The table lists 14 crystals of space group P3m1. For each, the transverse speed of sound, estimated Vickers hardness and elastic constant C13 come from PET-OMAD-S calculations run in UPET.

| crystal | transverse speed of sound (km/s) | estimated Vickers hardness (GPa) | C13 (GPa) |
|---|---|---|---|
| Si5C | 4.8 | 8.8 | 64.97 |
| AlB2SbP2 | 4.0 | 9.3 | 55.49 |
| GaB2SbP2 | 3.8 | 10.0 | 52.57 |
| AlGa3In2N6 | 3.6 | 11.6 | 93.31 |
| Al2InP3 | 3.3 | 5.5 | 43.01 |
| Si3Sn | 3.2 | 5.5 | 37.79 |
| InBSbP | 2.8 | 6.4 | 34.09 |
| Al3Sb2P | 2.8 | 4.4 | 32.64 |
| Al2GaIn3As6 | 2.4 | 4.4 | 33.18 |
| Ga2BSb3 | 2.3 | 4.7 | 35.01 |
| AlIn5Sb4P2 | 2.0 | 3.1 | 31.10 |
| AlIn3Sb4 | 2.0 | 3.2 | 23.07 |
| SiSn7 | 1.9 | 2.9 | 27.04 |
| GeSn4C | 1.7 | 2.6 | 42.92 |

As a tendency, a higher estimated Vickers hardness goes with a higher elastic constant C13. Compare Al3Sb2P with GeSn4C: estimated Vickers hardness 4.4 GPa against 2.6 GPa, elastic constant C13 32.64 GPa against 42.92 GPa. The estimated Vickers hardness of Al3Sb2P is higher, and still its elastic constant C13 is lower.

The calculations do not establish that all of these crystals can be made. A few of them exist only on paper.